# Point defects in crystals that contain nitrogen: outward shift of the neighbours, maximum shift of a host atom and defect formation energy

This entry collects calculated values of the outward shift of the neighbours, maximum shift of a host atom and defect formation energy for 18 point defects in crystals that contain nitrogen. All calculations were carried out in UPET at the PET-OMat-S level.

| crystal | crystal structure | defect | mean outward shift of neighbours (Å) | max. shift of a host atom (Å) | defect formation energy (eV) |
|---|---|---|---|---|---|
| Ta6CN2 | P312 | C-on-N antisite (site 1 of 2), cell of 27 atoms | 0.002 | 0.016 | 0.975 |
| TaNbVN3 | Amm2 | V-on-Nb antisite, cell of 30 atoms | -0.037 | 0.042 | -0.002 |
| HfTaCN | R3m | C-on-N antisite, cell of 28 atoms | -0.037 | 0.053 | 1.106 |
| HfTiN | Pmn2_1 | Ti-on-Hf antisite, cell of 24 atoms | -0.050 | 0.061 | -0.048 |
| Si2GeN4 | Pm | N vacancy (site 5 of 8), cell of 27 atoms | -0.003 | 0.061 | 4.869 |
| TaNbN2 | P-3m1 | Ta vacancy, cell of 31 atoms | 0.045 | 0.071 | 0.988 |
| Zr2HfTiN4 | Pmm2 | Zr vacancy (site 2 of 2), cell of 31 atoms | 0.027 | 0.107 | 2.961 |
| Sc5Al3N8 | Cmm2 | Sc vacancy (site 3 of 4), cell of 31 atoms | 0.085 | 0.118 | 8.813 |
| Hf2TiCN2 | P3m1 | C vacancy, cell of 23 atoms | 0.086 | 0.122 | 1.679 |
| YSc4N5 | R-3m | Sc vacancy (site 2 of 2), cell of 29 atoms | 0.172 | 0.174 | 9.122 |
| Mg2SiGeN4 | P2_1 | Mg vacancy (site 2 of 2), cell of 31 atoms | 0.132 | 0.227 | 6.158 |
| AlGaInN3 | P3m1 | N vacancy (next to 3 Al and 1 In), cell of 35 atoms | 0.038 | 0.290 | 3.400 |
| AlGa4InN6 | P3m1 | Ga vacancy (site 4 of 4), cell of 35 atoms | 0.223 | 0.336 | 6.976 |
| Hf3Si3N8 | R3 | N vacancy (next to 1 Si), cell of 27 atoms | -0.097 | 0.500 | 3.053 |
| AlIn2Sb2N | P3m1 | In vacancy (4-fold site), cell of 23 atoms | -0.488 | 0.579 | 0.480 |
| Si2Ge3SnN8 | Imm2 | Si vacancy, cell of 27 atoms | 0.442 | 0.753 | 8.188 |
| TaNbCN | P3m1 | C-on-N antisite, cell of 36 atoms | 0.014 | 0.805 | 0.928 |
| NaNO3 | R-3c | N vacancy, cell of 39 atoms | -0.360 | 1.126 | 2.854 |

For most pairs of crystals in the table, the one with the larger outward shift of the neighbours also has the higher defect formation energy. The C-on-N antisite in TaNbCN and the N vacancy in Hf3Si3N8 illustrate that the relation is not strict: the C-on-N antisite in TaNbCN has the larger outward shift of the neighbours of the two (0.014 Å against -0.097 Å), yet the lower defect formation energy (0.928 eV against 3.053 eV). The Ta vacancy in TaNbN2 is a further exception when compared with the N vacancy in Si2GeN4. Its outward shift of the neighbours is larger (0.045 Å, compared with -0.003 Å for the N vacancy in Si2GeN4), whereas its defect formation energy is lower (0.988 eV, compared with 4.869 eV). The defects are neutral, and their energies refer to atoms exchanged with the pure elements.